## Table of band gap and maximum zone-centre phonon frequency without LO shift for crystals that contain oxygen

Values of band gap and maximum zone-centre phonon frequency without LO shift are given for 11 crystals that contain oxygen. All were calculated with WC in SIESTA 5.4.2.

```
crystal     structure  band gap (eV)  max. phonon at Γ, no LO shift (cm⁻¹)
Ba3SnO          Pm-3m           0.00                                   185
LiInO          P4/mmm           0.00                                   382
InAgO2           R-3m           0.18                                   598
SnO2           rutile           0.30                                   722
SnO2         P4_2/mnm           0.45                                   729
Ti2N2O         I4/mmm           0.55                                   779
Cd2SiO4        I4/mmm           0.57                                   818
BiSbAs2O10        P-1           0.98                                   769
Mg2SnO4        spinel           1.82                                   685
RbO3F             R3m           2.23                                   950
HfO2           rutile           3.82                                   799
```

The table shows a tendency for the band gap to be larger in crystals whose maximum zone-centre phonon frequency without LO shift is higher. The tendency does not hold in every case. Compare Ti2N2O and Mg2SnO4: the former has the higher maximum zone-centre phonon frequency without LO shift (779 cm⁻¹ against 685 cm⁻¹), but its band gap is smaller (0.55 eV against 1.82 eV).